# Formation energies for a set of crystals of three elements

For 9 crystals of three elements, the formation energies were calculated with PBEsol, using GPAW, and are given below. The mean atomic mass was taken from the formula and was not calculated.

| crystal | structure | formation energy (eV/atom) | mean atomic mass (u) |
|---|---|---|---|
| Ag2Pd7Sn3 | P3m1 | -0.3960 | 109.73 |
| Fe6AuSn4 | R-3m | 0.1071 | 91.53 |
| Al3InSb4 | Pm-3m | 0.0460 | 85.35 |
| GaSbAs2 | Cm | 0.0338 | 85.33 |
| Al3GaTe4 | I422 | -0.2114 | 82.63 |
| Cu3TeSe | Pmm2 | -0.0728 | 79.44 |
| Al3Ni2Pt | Cmmm | -0.7465 | 65.57 |
| Ti3AlCo4 | Im-3m | -0.4875 | 50.79 |
| LaLuB8 | Pmc2_1 | -0.5614 | 40.04 |

Crystals with a higher formation energy mostly had a higher mean atomic mass as well. One counterexample was GaSbAs2, whose formation energy of 0.0338 eV/atom was higher than that of Ag2Pd7Sn3, at -0.3960 eV/atom. Its mean atomic mass, 85.33 u, was nevertheless lower than the 109.73 u found for Ag2Pd7Sn3.